The following table holds the Poisson's ratio, formation energy, mean nearest-neighbour distance and Debye temperature of 10 crystals of space group P4mm. All values come from calculations with PET-OMat-S in UPET.

| crystal | Poisson's ratio | formation energy (eV/atom) | mean nearest-neighbour distance (Å) | elastic Debye temperature (K) |
|---|---|---|---|---|
| MnFe3Ni3Pd | 0.3193 | −0.04 | 2.526 | 422.6 |
| FeCo3Ni3Pt | 0.3031 | −0.05 | 2.502 | 411.1 |
| AlGaCu2Rh2Ru2 | 0.3301 | −0.19 | 2.573 | 382.3 |
| NiPd3PtSi5 | 0.4691 | −0.26 | 2.593 | 157.6 |
| Ba2Sr2TeSe3 | 0.2441 | −1.94 | 3.227 | 214.4 |
| Ti3TaNb4Ru8 | 0.3416 | −0.41 | 2.687 | 369.7 |
| TaAlCoIr | 0.3094 | −0.59 | 2.569 | 362.4 |
| TiVMnCu | 0.3693 | −0.12 | 2.526 | 364.9 |
| Fe2Pd3Pt3 | 0.3125 | −0.16 | 2.749 | 308.3 |
| ScMnCoMo | 0.2945 | −0.06 | 2.586 | 409.0 |

Crystals with a higher formation energy mostly have a higher Debye temperature as well. A comparison of Fe2Pd3Pt3 and Ti3TaNb4Ru8 runs against this tendency. Fe2Pd3Pt3 has the higher formation energy of the two (−0.16 eV/atom against −0.41 eV/atom), while its Debye temperature (308.3 K) is lower than that of Ti3TaNb4Ru8 (369.7 K). MnFe3Ni3Pd gives the highest formation energy, −0.04 eV/atom. At the other end, Ba2Sr2TeSe3 gives −1.94 eV/atom.